**Crystals of space group R-3m: density of states near the Fermi level and Fermi velocity**

Listed below are 14 crystals of space group R-3m with their density of states near the Fermi level and Fermi velocity, as obtained from LDA (VWN) calculations in FLEUR. Lattice parameters and atomic positions come from an earlier relaxation with PBE.

```
crystal  DOS within 0.2 eV of the Fermi level (states/eV per atom)  mean Fermi velocity (×10⁵ m/s)
LiAg                                                         0.331                           10.07
TiTaB2                                                       0.368                            6.52
Mg                                                           0.404                           10.35
ZrTiN2                                                       0.405                            6.60
HgSnSe2                                                      0.410                            6.55
TaVC2                                                        0.422                            4.79
InTl                                                         0.509                           11.23
HgSbSe2                                                      0.519                            6.64
ZrMoN2                                                       0.545                            4.81
ScAlBi2                                                      0.567                            5.00
AuPt                                                         0.614                            6.16
FePd                                                         0.935                            3.64
CrNi3                                                        1.692                            2.18
NiPd                                                         1.739                            2.70
```

Where the density of states near the Fermi level is higher, the Fermi velocity is mostly lower. The tendency does not hold in every case. Compare InTl and TiTaB2: the former has the higher density of states near the Fermi level (0.509 states/eV per atom against 0.368 states/eV per atom), but its Fermi velocity is higher (11.23 ×10⁵ m/s against 6.52 ×10⁵ m/s). The highest density of states near the Fermi level in the table belongs to NiPd (1.739 states/eV per atom), the lowest density of states near the Fermi level to LiAg (0.331 states/eV per atom).